This table holds calculated values for 8 sheets that contain tellurium. It gives their electron affinity and band gap. PBE+D3 in CP2K was used. The structures come from an earlier relaxation with PBE+D3(BJ).

```
crystal                       form  electron affinity (eV)  band gap (eV)
InTe          parallel, Te over In                    4.05           0.99
BiSb3Te6              single layer                    4.20           0.82
Ga2TeSe                   4 layers                    4.03           0.64
Bi2Te3                    2 layers                    4.31           0.57
Bi4Te5Se                  2 layers                    4.42           0.53
Bi2Sb4Te3Se6              2 layers                    4.69           0.50
In2Sb2Te3Se3              2 layers                    5.00           0.37
GaTe                      4 layers                    4.24           0.34
```

The band gap and the electron affinity tend to move in opposite directions. A larger band gap mostly goes with a smaller electron affinity. Compare Bi4Te5Se and GaTe. Bi4Te5Se has a larger band gap, 0.53 eV against 0.34 eV. Yet its electron affinity is larger, 4.42 eV against 4.24 eV. The band gap ranges from 0.34 eV for GaTe to 0.99 eV for InTe.